The density and volume per atom of crystals that contain germanium, as calculated

Below are the density and volume per atom of 14 crystals that contain germanium, all calculated with PBEsol in VASP 6.6.1.

| crystal | density (g/cm³) | volume per atom (Å³) |
|---|---|---|
| Cr2Co2SiGe (P-3m1) | 7.8 | 11.452 |
| Ca2TiGeN4 (I-4) | 3.9 | 13.716 |
| NiPd5Ge3 (Amm2) | 10.5 | 14.242 |
| NbReSi2Ge2 (Cm) | 9.3 | 14.353 |
| HfSi5Ge3C3 (P3m1) | 5.4 | 14.550 |
| ZrWSi3Ge (Amm2) | 7.9 | 15.047 |
| TiGe (P4/nmm) | 6.3 | 15.938 |
| ZrHf3Si3Ge (Pm) | 9.5 | 17.038 |
| Si5Ge (I-4m2) | 2.9 | 20.449 |
| Ge3Sn4C (Amm2) | 5.8 | 25.057 |
| SiGe5Sn2 (R3m) | 5.2 | 25.202 |
| BaGe2 (I4_1/amd) | 5.7 | 27.305 |
| GeSnTeSe (Pmm2) | 6.0 | 27.499 |
| GePb6C (Pm) | 10.0 | 27.581 |

The density and the volume per atom don't seem to be related in any clear way here. For reference, the density follows from the mean atomic mass over the volume per atom, and a factor of 1.6605 converts u per Å³ into g/cm³. In terms of density, the range runs from 2.9 g/cm³ for Si5Ge up to 10.5 g/cm³ for NiPd5Ge3.